The table below holds the Young's modulus, mean nearest-neighbour distance and elastic constant C12 of 12 crystals of space group R-3m, obtained from PET-OMat-S calculations performed in UPET.

| crystal | Young's modulus (GPa) | mean nearest-neighbour distance (Å) | C12 (GPa) |
|---|---|---|---|
| FeRuSi4 | 107.2 | 2.3345 | 139.7 |
| MnCo3 | 164.4 | 2.4502 | 135.2 |
| NiIrSi4 | 93.0 | 2.3798 | 131.6 |
| Cu3Pd2 | 146.1 | 2.5762 | 104.7 |
| TaVGe2 | 113.8 | 2.5455 | 93.7 |
| Zn2Cu5 | 105.2 | 2.5766 | 90.3 |
| TiMoSi2 | 95.2 | 2.5131 | 86.8 |
| Al3Rh | 140.0 | 2.6228 | 57.4 |
| LaCeH6 | 67.8 | 2.3590 | 46.7 |
| CaAs2C | 13.3 | 2.0983 | 19.9 |
| PtSn3Se8 | 46.5 | 2.6278 | 17.0 |
| InBiTe2 | 35.2 | 3.2309 | 10.5 |

In most cases, the Young's modulus is higher where the elastic constant C12 is higher. NiIrSi4 departs from this trend: its elastic constant C12 of 131.6 GPa exceeds the 57.4 GPa of Al3Rh, yet its Young's modulus of 93.0 GPa is lower than the 140.0 GPa of Al3Rh. FeRuSi4 and Cu3Pd2 break the trend as well: the elastic constant C12 of FeRuSi4 is higher (139.7 GPa against 104.7 GPa), while its Young's modulus is lower (107.2 GPa against 146.1 GPa). The elastic constant C12 spans from 10.5 GPa for InBiTe2 to 139.7 GPa for FeRuSi4.